Crystals of four elements: transverse speed of sound and band gap

Calculated with PBE in the unnamed plane-wave code, the transverse speed of sound and band gap of 13 crystals of four elements are summarized in the following table.

```
crystal              transverse speed of sound (km/s)  band gap (eV)
HfTiNi2Sn2 (Pmn2_1)                              2.87          0.415
Zr2As3PS12 (Pm)                                  1.71          0.936
TiSiN2O (P2_1)                                   4.13          2.415
HfSiN2O (P2_1)                                   2.85          3.602
ScGaAu2S4 (P-3m1)                                1.86          0.811
Ba2TaAlO6 (Fm-3m)                                3.55          3.640
NaLiCu2O4 (P-1)                                  2.87          0.417
RbK3Ni2O4 (Amm2)                                 2.13          0.946
In2Ag3BiO6 (C2/m)                                1.94          1.781
Sc2TaNbO8 (C2)                                   2.99          3.340
ZrHfCrN3 (I4mm)                                  3.94          0.000
SrCaZr2O6 (Cmmm)                                 4.28          3.275
Mg4Si3SnN8 (R3m)                                 4.37          0.853
```

Mg4Si3SnN8 shows the highest transverse speed of sound in the set, 4.37 km/s, and Zr2As3PS12 the lowest, 1.71 km/s. No clear relation between transverse speed of sound and band gap is apparent in this table.